## Reading a table of crystals that contain barium: band gaps

The band gaps of 16 crystals that contain barium appear in the table that follows. They come from calculations with G0W0@PBE, carried out in VASP. Before these calculations were made, each structure was relaxed using PBEsol. The mean atomic mass listed here is fixed by the formula and is not part of the computed data.

| crystal | band gap (eV) | mean atomic mass (u) |
|---|---|---|
| BaLiSb (P6_3/mmc) | 1.10 | 88.68 |
| BaCl2 (fluorite) | 7.80 | 69.41 |
| Ba2LaTaO6 (C2/m) | 4.97 | 69.05 |
| BaAg2S2 (P-3m1) | 1.61 | 83.44 |
| Ba2YNbO6 (Fm-3m) | 4.49 | 55.25 |
| Ba2TiPbO6 (Fm-3m) | 2.55 | 62.57 |
| BaHf2PbO6 (Pmm2) | 4.36 | 79.75 |
| Ba2ZrTiO6 (Amm2) | 4.41 | 50.97 |
| BaSe3 (P-42_1m) | 1.89 | 93.56 |
| BaCdBiF (P4/nmm) | 0.67 | 119.43 |
| BaSrF4 (P4/nmm) | 9.77 | 50.16 |
| BaLiP (P-62m) | 1.42 | 58.41 |
| Ba2TiSnO6 (Fm-3m) | 4.67 | 53.72 |
| BaIn2P2 (P6_3/mmc) | 0.60 | 85.78 |
| BaS (P6_3/mmc) | 3.95 | 84.70 |
| Ba2SrCl6 (P-62m) | 6.54 | 63.89 |

The mean atomic mass and the band gap broadly move in opposite directions: the crystals with a higher mean atomic mass are, for the most part, those with a smaller band gap. Compare BaCl2 with Ba2ZrTiO6. The mean atomic mass of BaCl2 is higher (69.41 u against 50.97 u), while its band gap is larger (7.80 eV against 4.41 eV).